# Lattice parameter c, Debye temperature and elastic constant C13 for a set of crystals with the wurtzite structure

This entry collects 10 crystals with the wurtzite structure. For each one, the lattice parameter c, Debye temperature and elastic constant C13 were calculated with GFN1-xTB, and the runs were done in tblite.

| crystal | c (Å) | elastic Debye temperature (K) | C13 (GPa) |
|---|---|---|---|
| CuI | 7.20 | 197.06 | 37 |
| InP | 6.97 | 265.64 | 43 |
| CuBr | 6.75 | 179.29 | 39 |
| SiGe | 6.65 | 378.61 | 40 |
| AlAs | 6.49 | 316.95 | 38 |
| CuCl | 6.40 | 216.54 | 48 |
| BeSe | 5.98 | 513.18 | 26 |
| GeC | 5.40 | 624.91 | 62 |
| BP | 5.34 | 985.24 | 43 |
| BN | 4.21 | 1839.75 | 77 |

Of all entries, BN has the highest Debye temperature (1839.75 K) and CuBr has the lowest Debye temperature (179.29 K). The Debye temperature mostly runs against the lattice parameter c. Crystals whose lattice parameter c is larger generally show a lower Debye temperature. There are exceptions, SiGe among them. Its lattice parameter c (6.65 Å) is larger than that of CuCl (6.40 Å), while its Debye temperature (378.61 K) is higher than that of CuCl (216.54 K). For the 3 entries that contain copper, the Debye temperature averages 197.63 K. For all other entries the average is 703.47 K. Along the series CuCl 216.54 K, CuBr 179.29 K, CuI 197.06 K, only one element changes, moving down a group of the periodic table, but the Debye temperature neither rises nor falls all the way.